Band gap and density of crystals of space group Pmm2

I ran PBE calculations in VASP 6.6.1 for 8 crystals of space group Pmm2, and the table collects the resulting band gap and density. Unlike the other columns, the mean atomic mass does not depend on the calculations. It is given by the formula. With PBE, calculated band gaps tend to come out smaller than the measured ones. One thing to be aware of is that PBE tends to overestimate volumes slightly, and so to underestimate densities slightly.

```
crystal   band gap (eV)  mean atomic mass (u)  density (g/cm³)
Si8O15             2.83                  20.2            4.019
Al5GaAs6           1.43                  54.5            3.847
Al3InAs4           1.06                  61.9            4.130
Al3GaSb4           0.70                  79.7            4.383
Mg3Hf              0.00                  62.9            4.785
HfGe3              0.00                  99.1            8.952
In2SbAs            0.00                 106.6            6.273
ZrAl3B3N           0.00                  27.3            4.186
```

In most cases, a crystal whose band gap is larger has a density that is lower. The trend does not hold everywhere. Si8O15 has a larger band gap than Al5GaAs6 (2.83 eV vs. 1.43 eV), and still its density (4.019 g/cm³) is higher than that of Al5GaAs6 (3.847 g/cm³).